The net spin moment per atom, work function and density of states near the Fermi level below are computed values. We got them with PBE in SIESTA, for 11 films that contain titanium. Structures first, then these numbers. The structures were relaxed with PBEsol.

| crystal | crystal structure | film | net moment per atom (μB) | work function (eV) | DOS within 0.2 eV of the Fermi level (states/eV per atom) |
|---|---|---|---|---|---|
| Ti3O5(001) | Cmcm | 9.9 Å | 0.029 | 3.001 | 0.5 |
| TiCrN2(110) | P4/mmm | 8.3 Å | 0.679 | 3.147 | 0.3 |
| Zr3Ti(10-10) | – | 11 Å, Ti at the surface | 0.338 | 3.346 | 1.5 |
| TiNbO4(100) | I-4m2 | 5.9 Å | 0.000 | 3.394 | 0.4 |
| TiNi2W(110) | P4/mmm | 7.5 Å | 0.000 | 3.555 | 1.2 |
| TiMnSb2(11-20) | – | 8 Å, Ti at the surface | 0.969 | 3.806 | 0.8 |
| TiCo2Sn(110) | Heusler | 8.5 Å | 0.160 | 3.974 | 0.8 |
| TiAg2Au(110) | P4/mmm | 7.1 Å | 0.325 | 4.255 | 0.8 |
| Ti2ZnAl(110) | – | 9 Å, Al at the surface | 0.178 | 4.351 | 0.8 |
| TiCo3(111) | Cu3Au type | 10.2 Å | 0.692 | 4.442 | 1.2 |
| TiVO4(010) | Pc | 13.7 Å | 0.167 | 5.325 | 0.3 |

Compare TiCrN2(110) and TiCo3(111). The net spin moment per atom is almost the same, 0.679 μB and 0.692 μB. The work function isn't: 3.147 eV against 4.442 eV. What about the net spin moment per atom and the work function? In this table I don't see a clear link between them. Average the net spin moment per atom over the 3 crystals that contain oxygen. You get 0.065 μB. Over the rest, 0.418 μB.